C-axis lattice thermal conductivity at 300 K and volume per atom for a set of crystals that contain boron

Below you will find 9 crystals that contain boron with their c-axis lattice thermal conductivity at 300 K and volume per atom, all of them computed with PET-MAD-S 1.6+D3(BJ) in UPET.

| crystal | structure | c-axis lattice thermal conductivity at 300 K (W/(m K)) | volume per atom (Å³) |
|---|---|---|---|
| B3AsN2 | I-4m2 | 31.48 | 7.96 |
| BP | wurtzite | 415.30 | 11.57 |
| BS | P-3m1 | 13.60 | 13.48 |
| BSe | P-3m1 | 5.38 | 15.69 |
| AlBP2 | P3m1 | 66.49 | 15.70 |
| Al2BP3 | P3m1 | 46.49 | 17.37 |
| AlBAs2 | R3m | 86.53 | 18.01 |
| BTe | P-3m1 | 5.23 | 20.42 |
| AlB2Sb3 | I-4m2 | 41.06 | 21.23 |

BP has the highest c-axis lattice thermal conductivity at 300 K in the table, 415.30 W/(m K), and BTe the lowest, 5.23 W/(m K). In this table, the c-axis lattice thermal conductivity at 300 K and the volume per atom are not related in any clear way. In the series BS 13.60 W/(m K), BSe 5.38 W/(m K), BTe 5.23 W/(m K), only one element changes, moving down a group of the periodic table, and the c-axis lattice thermal conductivity at 300 K falls at every step. Taking the 3 crystals that contain phosphorus on their own, their c-axis lattice thermal conductivity at 300 K averages 176.09 W/(m K), against 30.55 W/(m K) for the rest.